Density and lattice parameter a for a set of crystals of space group Im-3m that contain gold: calculated values

Listed below are 8 crystals of space group Im-3m that contain gold together with their density and lattice parameter a. Each value is the result of a MACE-MPA-0 calculation performed in MACE.

<table>
<tr><th>crystal</th><th>density (g/cm³)</th><th>a (Å)</th></tr>
<tr><td>Al12Ag3Au</td><td>5.29</td><td>8.09</td></tr>
<tr><td>Mg4Ag3Au</td><td>7.00</td><td>6.64</td></tr>
<tr><td>NbAu7</td><td>16.64</td><td>6.65</td></tr>
<tr><td>FeAu7</td><td>16.77</td><td>6.57</td></tr>
<tr><td>Au7Mo</td><td>16.86</td><td>6.62</td></tr>
<tr><td>Al12AgAu3</td><td>6.49</td><td>8.06</td></tr>
<tr><td>Ca3Au8</td><td>10.98</td><td>10.09</td></tr>
<tr><td>TaAu7</td><td>17.78</td><td>6.63</td></tr>
</table>

Across the table, the lattice parameter a tends to decrease as the density increases, though not in every case. The tendency does not hold for Ca3Au8 and Al12AgAu3: with 10.98 g/cm³ the density of Ca3Au8 is higher than the 6.49 g/cm³ of Al12AgAu3, while the lattice parameter a of Ca3Au8, 10.09 Å, is larger than that of Al12AgAu3, 8.06 Å.